Crystals that contain oxygen compared by formation energy and maximum atomic spin moment

For 14 crystals that contain oxygen, we calculated the formation energy and maximum atomic spin moment with PBE in VASP, and the results are listed in the table. One column is not a result of the calculations at all: the mean atomic mass is given by the formula.

```
crystal           structure  formation energy (eV/atom)  mean atomic mass (u)  max. spin moment of an atom (μB)
Fe3SbO7                 R3m                      −1.057                  36.5                               3.9
LiTiFeO4               Imm2                      −2.200                  24.9                               3.7
Sr2MnOsO6            P4/mmm                      −1.995                  51.6                               3.2
NdCoO3     cubic perovskite                      −2.085                  50.2                               2.9
ScCrO3                  R3c                      −2.734                  29.0                               2.8
BaMnO3     cubic perovskite                      −2.189                  48.1                               2.5
CoRePb2O6              I4/m                      −1.203                  75.6                               2.4
NaLiNi2O4              P2/m                      −1.203                  26.4                               1.2
HfVO4                  Cmmm                      −2.866                  48.9                               1.0
Li2VO3                   Cc                      −2.300                  18.8                               1.0
NbRuPb2O6            P4/mcc                      −1.584                  70.4                               0.6
TiNb2RuO8              P2/m                      −2.357                  38.6                               0.5
MgCu5O6                P3m1                      −0.791                  36.5                               0.4
Zn5CuO6                P3m1                      −1.254                  40.5                               0.3
```

Of all the crystals listed, Fe3SbO7 has the largest maximum atomic spin moment (3.9 μB) and Zn5CuO6 the smallest (0.3 μB). For this set of crystals, mean atomic mass and maximum atomic spin moment appear to be unrelated.